Table of volume per atom and density for crystals that contain indium

The volume per atom and density given here for 10 crystals that contain indium are calculated values (PET-MAD-S 1.6, UPET). Mean atomic masses were computed from the formula of each crystal and are not results of the calculations.

```json
[
  {"crystal": "ScInO3 (P6_3/mmc)", "mean atomic mass (u)": 41.55, "volume per atom (Å³)": 12.78, "density (g/cm³)": 5.401},
  {"crystal": "GaInO3 (Cm)", "mean atomic mass (u)": 46.51, "volume per atom (Å³)": 11.92, "density (g/cm³)": 6.478},
  {"crystal": "AlIn2N3 (Imm2)", "mean atomic mass (u)": 49.77, "volume per atom (Å³)": 13.65, "density (g/cm³)": 6.054},
  {"crystal": "YGaIn2N4 (P3m1)", "mean atomic mass (u)": 55.54, "volume per atom (Å³)": 15.19, "density (g/cm³)": 6.073},
  {"crystal": "In2S3 (P6_1)", "mean atomic mass (u)": 65.16, "volume per atom (Å³)": 26.33, "density (g/cm³)": 4.109},
  {"crystal": "In5S5Cl (P2_1/m)", "mean atomic mass (u)": 69.99, "volume per atom (Å³)": 24.29, "density (g/cm³)": 4.785},
  {"crystal": "GaIn2AsP2 (P3m1)", "mean atomic mass (u)": 72.71, "volume per atom (Å³)": 24.78, "density (g/cm³)": 4.871},
  {"crystal": "Al2Ga3InSb6 (Cm)", "mean atomic mass (u)": 92.38, "volume per atom (Å³)": 30.10, "density (g/cm³)": 5.097},
  {"crystal": "In10Sb3As6P (P1)", "mean atomic mass (u)": 99.70, "volume per atom (Å³)": 29.93, "density (g/cm³)": 5.531},
  {"crystal": "In3Sb2P (I4/mmm)", "mean atomic mass (u)": 103.16, "volume per atom (Å³)": 25.72, "density (g/cm³)": 6.660}
]
```

Al2Ga3InSb6 has the largest volume per atom of all entries, 30.10 Å³, while GaInO3 has the smallest volume per atom, 11.92 Å³. The mean atomic mass tends to increase with the volume per atom: crystals whose volume per atom is larger mostly have a higher mean atomic mass.

An exception is In2S3: its volume per atom is larger than that of GaIn2AsP2 (26.33 Å³ against 24.78 Å³), yet its mean atomic mass is lower (65.16 u against 72.71 u). Grouping the table by whether the crystals contain antimony gives a mean volume per atom of 28.58 Å³ for those 3 crystals and 18.42 Å³ for the others.